Crystals of space group P6_3/mmc that contain oxygen: calculated effective hole mass and minimum direct gap

We calculated the effective hole mass and minimum direct gap for 9 crystals of space group P6_3/mmc that contain oxygen and collected the results in the table below. The method was PBEsol, and the program was VASP 6.6.1.

| crystal | hole mass (mₑ) | minimum direct gap (eV) |
|---|---|---|
| Ba3SrTa2O9 | 2.52 | 3.913 |
| SrZrO3 | 1.60 | 3.346 |
| CaHfO3 | 1.58 | 3.683 |
| SrHfO3 | 1.57 | 3.659 |
| CsLaO2 | 1.51 | 2.880 |
| SrTiO3 | 1.44 | 1.793 |
| CsYO2 | 1.05 | 3.016 |
| Ba3Nb2PbO9 | 1.00 | 2.828 |
| Sc2SO2 | 0.88 | 2.662 |

Of all the crystals, Ba3SrTa2O9 had the largest effective hole mass (2.52 mₑ), while Sc2SO2 had the smallest (0.88 mₑ). As a rule, a larger effective hole mass went along with a larger minimum direct gap in this table. The rule was a tendency, and it had exceptions. The trend did not hold for every pair. SrTiO3 had the larger effective hole mass (1.44 mₑ against 1.00 mₑ), yet its minimum direct gap (1.793 eV) was smaller than that of Ba3Nb2PbO9 (2.828 eV). The 4 crystals that contain strontium had a mean effective hole mass of 1.78 mₑ. For the other crystals the mean was 1.20 mₑ.